Data set of density and Young's modulus for crystals of space group Pm

Each row of the table is one of 10 crystals of space group Pm, and the columns give the density and Young's modulus. All values come from calculations with MACE-MPA-0, run in MACE 0.3.16.

```
crystal        density (g/cm³)  Young's modulus (GPa)
Zn2AlGa2InO8              5.63                    158
Ni2PdPtSi2Ge2             8.97                    151
Pd3PtSi2Ge2               9.49                    133
NiPt7Si5Ge3              11.97                    158
IrRu2MoO8                 7.58                    196
CoNiPd2Si2Sn2             8.07                     79
CoIr3Si4                 11.26                    228
Fe2Ni5Pd4Pt              10.76                    195
LuYAl2O6                  5.86                    202
Ti7IrSi8                  5.38                    188
```

The density ranges from 5.38 g/cm³ for Ti7IrSi8 to 11.97 g/cm³ for NiPt7Si5Ge3. Knowing the Young's modulus of a crystal in this set does not tell you much about its density. With a Young's modulus of 196 GPa for IrRu2MoO8 and 195 GPa for Fe2Ni5Pd4Pt, the two are close in this respect. Their density, however, differs clearly, at 7.58 g/cm³ against 10.76 g/cm³.